We use VASP to calculate, with r2SCAN, the minimum optical phonon frequency, shear modulus, effective hole mass and bulk modulus of 14 crystals of two elements. The table collects the results.

| crystal | structure | min. optical phonon at Γ (cm⁻¹) | shear modulus (GPa) | hole mass (mₑ) | bulk modulus (GPa) |
|---|---|---|---|---|---|
| SiO2 | rutile | 232 | 227.9 | 1.237 | 312.5 |
| SiC | wurtzite | 272 | 202.7 | 0.703 | 228.3 |
| CrSi2 | P6_422 | 211 | 176.8 | 1.150 | 219.8 |
| OsP2 | Pnnm | 158 | 172.3 | 0.888 | 225.4 |
| FeP2 | Pnnm | 222 | 170.3 | 1.679 | 190.7 |
| Al2O3 | R-3c | 312 | 168.4 | 1.071 | 259.7 |
| RuAs2 | Pnnm | 134 | 119.5 | 0.293 | 164.1 |
| FeSe2 | Pnnm | 152 | 101.9 | 0.666 | 125.9 |
| TiO2 | Pbcn | 155 | 97.2 | 1.508 | 231.1 |
| Mg2Si | antifluorite | 267 | 51.9 | 0.259 | 59.2 |
| HfS2 | Pca2_1 | 71 | 51.2 | 0.390 | 103.6 |
| AlP | wurtzite | 113 | 50.6 | 0.462 | 90.8 |
| MgO | wurtzite | 197 | 47.4 | 1.078 | 124.2 |
| AlSb | wurtzite | 50 | 31.8 | 0.242 | 55.7 |

Of all entries, FeP2 shows the largest effective hole mass (1.679 mₑ), while AlSb shows the smallest effective hole mass (0.242 mₑ). Where the bulk modulus is higher, the effective hole mass tends to be larger too. Compare Al2O3 and FeP2. The bulk modulus of Al2O3 is higher, 259.7 GPa against 190.7 GPa, but its effective hole mass is smaller: 1.071 mₑ against 1.679 mₑ. Likewise, SiC has a higher bulk modulus than MgO (228.3 GPa against 124.2 GPa), and still its effective hole mass of 0.703 mₑ is smaller than the 1.078 mₑ we compute for MgO. With a bulk modulus of 228.3 GPa for SiC and 231.1 GPa for TiO2, the two are close. Their effective hole mass is not: 0.703 mₑ and 1.508 mₑ.